**Density, formation energy and lattice parameter a for a set of crystals of space group Pmmm that contain phosphorus**

I run PET-OMat-S calculations in UPET for 10 crystals of space group Pmmm that contain phosphorus, and the table shows the resulting density, formation energy and lattice parameter a.

```
crystal     density (g/cm³)  formation energy (eV/atom)  a (Å)
CaLiAlP2                1.9                     -0.3140  3.821
Li5MoAsPN               3.6                     -0.5182  3.969
LiLaGeP2                4.8                     -0.7518  4.059
LiLaSnP2                5.1                     -0.7560  4.102
LiLaCdP2                5.3                     -0.7712  4.023
Sr2Tl2PN                6.0                     -0.0793  4.588
LiLaPbP2                6.2                     -0.7182  4.065
Ta3NbP4                 9.7                     -0.4605  3.609
In2Pt10AsP             16.4                     -0.3908  4.021
Tl2Pt10AsP             17.4                     -0.1880  4.032
```

Of all the crystals here, Sr2Tl2PN comes out with the largest lattice parameter a (4.588 Å), while Ta3NbP4 has the smallest (3.609 Å). Here the lattice parameter a and the formation energy seem unrelated, at least in any way the table makes clear. With one element going down a group (LiLaGeP2 4.059 Å, LiLaSnP2 4.102 Å, LiLaPbP2 4.065 Å), the lattice parameter a changes direction along the way.